# Results for crystals that contain aluminium: volume per atom and density

We calculated the volume per atom and density of 11 crystals that contain aluminium with vdW-DF-C09, using SIESTA. The results are collected in the table. The mean atomic mass column needs no calculation, since it follows from the formula alone.

| crystal | structure | mean atomic mass (u) | volume per atom (Å³) | density (g/cm³) |
|---|---|---|---|---|
| AlB3PN3 | Cm | 17 | 10.83 | 2.54 |
| Al2GaB3N6 | Cm | 20 | 8.97 | 3.71 |
| AlN | zinc blende | 20 | 10.62 | 3.20 |
| AlGaO3 | Cm | 29 | 10.10 | 4.76 |
| AlP | zinc blende | 29 | 20.90 | 2.30 |
| AlIn3BP5 | Cm | 54 | 21.46 | 4.16 |
| Al2CuRu | Cmme | 55 | 13.28 | 6.83 |
| AlCuSe2 | I-42d | 62 | 21.97 | 4.70 |
| AlGa2InAs4 | P-42m | 73 | 24.55 | 4.91 |
| Ti4AlW2Sn | R-3m | 88 | 16.29 | 8.98 |
| AlAuTeSe | Pmm2 | 108 | 24.26 | 7.37 |

There is a tendency for the volume per atom to be larger when the mean atomic mass is higher. One exception is AlGaO3. Its mean atomic mass is higher than that of AlB3PN3 (29 u against 17 u), and still its volume per atom, at 10.10 Å³, is smaller than that of AlB3PN3, at 10.83 Å³. AlIn3BP5 and Al2CuRu have nearly the same mean atomic mass (54 u and 55 u) but clearly different volume per atom (21.46 Å³ and 13.28 Å³).